Table of longitudinal speed of sound, Fermi velocity and Drude plasma energy for crystals that contain silicon

The table below lists longitudinal speed of sound, Fermi velocity and Drude plasma energy for 7 crystals that contain silicon, all calculated with PBEsol in the unnamed code.

```
crystal	longitudinal speed of sound (km/s)	mean Fermi velocity (×10⁵ m/s)	Drude plasma energy (eV)
WMoSiN (Pmm2)	6.159	3.738	4.088
ZrHfSiC (P4/mmm)	5.910	4.240	2.993
PtRhSi (half-Heusler)	5.315	9.049	7.061
WMoSiC (Pmm2)	6.311	3.975	4.320
NbRuSi (half-Heusler)	6.077	3.208	4.876
VWSiC (Pmm2)	6.339	2.777	3.472
HfNbSi (P3m1)	4.614	4.456	4.430
```

In most cases, a crystal whose longitudinal speed of sound is higher has a lower Fermi velocity. WMoSiC runs against this tendency: its longitudinal speed of sound of 6.311 km/s is higher than that of NbRuSi (6.077 km/s), yet its Fermi velocity, 3.975 ×10⁵ m/s, is higher than the 3.208 ×10⁵ m/s of NbRuSi.

Averaged over the 3 crystals that contain tungsten, the longitudinal speed of sound is 6.270 km/s, against 5.479 km/s for the rest. In this set the longitudinal speed of sound is highest for VWSiC (6.339 km/s) and lowest for HfNbSi (4.614 km/s).